This page collects calculated minimum direct gap, ionisation energy, electron affinity and surface energy for 11 films with (001) faces. The calculations used PBEsol as implemented in GPAW.

| crystal | crystal structure | film | minimum direct gap (eV) | ionisation energy (eV) | electron affinity (eV) | surface energy (J/m²) |
|---|---|---|---|---|---|---|
| LiCl(001) | rock salt | 15.4 Å | 5.95 | 7.04 | 1.120 | 0.173 |
| NaH(001) | rock salt | 7.2 Å | 4.30 | 4.11 | 0.939 | 0.232 |
| K3SbS4(001) | I-43m | 19.2 Å | 2.07 | 5.80 | 3.734 | 0.249 |
| PbF2(001) | P2_12_12_1 | 8.0 Å | 4.62 | 6.47 | 2.035 | 0.279 |
| RbHfAgTe3(001) | P2_1/m | 10.0 Å | 0.75 | 5.03 | 4.283 | 0.281 |
| CaSO4(001) | Cmcm | 7.0 Å | 6.15 | 7.20 | 1.669 | 0.351 |
| NaVO3(001) | C2/c | 8.3 Å | 2.75 | 6.99 | 4.253 | 0.392 |
| YN(001) | rock salt | 7.3 Å | 0.23 | 3.21 | 2.981 | 1.151 |
| TiO2(001) | Pbcn | 7.3 Å | 2.18 | 6.67 | 4.489 | 1.340 |
| Al2Si2O7(001) | C2/c | 8.8 Å | 4.84 | 6.94 | 2.167 | 1.501 |
| AlN(001) | rock salt | 4.0 Å | 3.06 | 5.02 | 2.014 | 1.531 |

The minimum direct gap and the electron affinity tend to move in opposite directions: where the minimum direct gap is larger, the electron affinity is usually smaller. The tendency does not hold for TiO2(001) and YN(001). With a minimum direct gap of 2.18 eV against 0.23 eV, TiO2(001) still has an electron affinity of 4.489 eV, which is larger than the 2.981 eV of YN(001). Of all entries, CaSO4(001) reaches the largest minimum direct gap with 6.15 eV, while YN(001) stays at 0.23 eV, the smallest value listed.